### Results for crystals that contain sulfur: shear modulus and band gap

Using CP2K at the LDA level, the shear modulus and band gap were computed for 8 crystals that contain sulfur, and the table below reports them.

```json
[
  {"crystal": "ZrTiS4 (P-3m1)", "shear modulus (GPa)": 35, "band gap (eV)": 0.0},
  {"crystal": "Ge3Se2S (Immm)", "shear modulus (GPa)": 55, "band gap (eV)": 0.0},
  {"crystal": "InCuSeS (Pmm2)", "shear modulus (GPa)": 26, "band gap (eV)": 0.0},
  {"crystal": "Cd2SeS (P4/mmm)", "shear modulus (GPa)": 37, "band gap (eV)": 0.0},
  {"crystal": "Cd4Te2SeS (Pmm2)", "shear modulus (GPa)": 16, "band gap (eV)": 0.3},
  {"crystal": "ZrS2 (CdI2 type)", "shear modulus (GPa)": 32, "band gap (eV)": 0.4},
  {"crystal": "ZnCd2S3 (Imm2)", "shear modulus (GPa)": 23, "band gap (eV)": 1.1},
  {"crystal": "GaSBr (Pmmn)", "shear modulus (GPa)": 23, "band gap (eV)": 1.3}
]
```

As a broad tendency, the crystals with a higher shear modulus are the ones with a smaller band gap, though not in every case. Not every pair fits the tendency. The shear modulus of ZnCd2S3 (23 GPa) is higher than that of Cd4Te2SeS (16 GPa), but the band gap of ZnCd2S3, 1.1 eV, is larger than the 0.3 eV found for Cd4Te2SeS. As is common for LDA, the calculated band gaps are typically smaller than measured band gaps.